## Ionisation energy, electron affinity and band gap, films that contain silicon

Listed here are 10 films that contain silicon and their ionisation energy, electron affinity and band gap, each value calculated by VASP 6.6.1 with TPSS. Before these runs, each structure was relaxed with PBE.

| crystal | crystal structure | film | ionisation energy (eV) | electron affinity (eV) | band gap (eV) |
|---|---|---|---|---|---|
| HfSiO4(10-10) | P6_3mc | 5.1 Å | 7.636 | 2.9 | 4.74 |
| SiS2(110) | I-42d | 13.4 Å | 6.862 | 4.2 | 2.63 |
| MgSiO3(0001) | R-3 | 4.6 Å | 4.458 | 1.0 | 3.41 |
| SiSn(100) | Pmma | 10.5 Å, H-capped | 4.558 | 3.6 | 0.94 |
| SiGe(11-20) | P3m1 | 7.9 Å, H-capped | 4.666 | 3.4 | 1.27 |
| SiGe2(100) | Pmn2_1 | 8.0 Å, H-capped | 4.620 | 3.3 | 1.30 |
| Si3Ge(010) | P2_1/m | 7.8 Å, H-capped | 4.915 | 3.2 | 1.76 |
| SiC(110) | zinc blende | 13.9 Å, H-capped | 5.101 | 3.5 | 1.65 |
| MgSiN2(110) | I-42d | 9.8 Å | 5.300 | 2.6 | 2.69 |
| ZnSiP2(110) | I-42d | 17.2 Å | 5.570 | 4.6 | 1.00 |

- A larger electron affinity generally goes with a smaller band gap here, though not in every case.
- One exception: the electron affinity of SiS2(110) is larger than that of SiGe(11-20), 4.2 eV against 3.4 eV, yet its band gap, 2.63 eV, is larger than 1.27 eV.
- Band gap spans from 0.94 eV for SiSn(100) to 4.74 eV for HfSiO4(10-10).